# Surface energy, work function, density of states near the Fermi level and mean nearest-neighbour distance in films with (110) faces

This table covers 8 films with (110) faces. Its columns give the surface energy, work function, density of states near the Fermi level and mean nearest-neighbour distance. The numbers come from PBE calculations run in SIESTA.

| crystal | crystal structure | film | surface energy (J/m²) | work function (eV) | DOS within 0.2 eV of the Fermi level (states/eV per atom) | mean nearest-neighbour distance (Å) |
|---|---|---|---|---|---|---|
| NiRu(110) | P4/mmm | 12.8 Å | 2.73 | 4.5 | 1.6 | 2.5445 |
| La2ZnAu(110) | P4/mmm | 5.4 Å | 1.01 | 1.9 | 1.4 | 3.0627 |
| NiRuGe2(110) | P4/mmm | 6.4 Å | 0.86 | 4.4 | 0.7 | 2.5490 |
| In(110) | bcc | 10.8 Å | 0.34 | 3.6 | 0.5 | 3.2511 |
| AlNi(110) | CsCl type | 8.2 Å | 1.75 | 4.6 | 0.5 | 2.4587 |
| CrAu4(110) | I4/m | 13.8 Å | 1.34 | 4.6 | 0.4 | 2.8419 |
| Cu(110) | fcc | 5.1 Å | 1.95 | 4.2 | 0.3 | 2.5110 |
| AlRh(110) | CsCl type | 12.7 Å | 1.90 | 4.7 | 0.3 | 2.5603 |

A pattern appears when we sort by surface energy. As the surface energy becomes higher, the mean nearest-neighbour distance mostly becomes smaller. Some crystals may break the pattern. Not every crystal follows this trend. Compare NiRu(110) with AlNi(110). NiRu(110) has the higher surface energy of the two, 2.73 J/m² against 1.75 J/m². Yet its mean nearest-neighbour distance is larger, 2.5445 Å against 2.4587 Å. The same kind of exception appears with CrAu4(110) and NiRuGe2(110). With 1.34 J/m², CrAu4(110) has the higher surface energy of the two, since NiRuGe2(110) has 0.86 J/m². Its mean nearest-neighbour distance, however, is larger. It is 2.8419 Å for CrAu4(110) and 2.5490 Å for NiRuGe2(110). The mean nearest-neighbour distance is largest for In(110). Its value is 3.2511 Å. The mean nearest-neighbour distance is smallest for AlNi(110). Its value is 2.4587 Å.